For 6 single layers, we calculated the minimum direct gap, electron affinity and ionisation energy with PW91, using PySCF. The results are collected in the table. Note the two steps: the structures were relaxed with PBEsol, and the properties were calculated afterwards with a different method.

| crystal | minimum direct gap (eV) | electron affinity (eV) | ionisation energy (eV) |
|---|---|---|---|
| HgBiSe2S | 0.9 | 4.6 | 5.32 |
| HgPSe2S | 1.5 | 4.5 | 5.93 |
| Bi3SbTe6 | 1.2 | 4.4 | 5.24 |
| BiSbTe2S | 1.1 | 4.4 | 5.20 |
| SbAsTe2S | 0.8 | 4.2 | 4.77 |
| SrIBr | 4.7 | 2.4 | 7.09 |

If you compare the ionisation energy and the minimum direct gap column, you will see that a higher ionisation energy mostly goes with a larger minimum direct gap. One exception is HgBiSe2S, whose ionisation energy of 5.32 eV is higher than the 5.24 eV of Bi3SbTe6, whilst its minimum direct gap, 0.9 eV, is smaller than 1.2 eV. If you split the table into the 3 crystals that contain tellurium and the rest, the mean minimum direct gap is 1.0 eV for the first group and 2.4 eV for the second. The largest minimum direct gap in the table belongs to SrIBr and the smallest minimum direct gap to SbAsTe2S.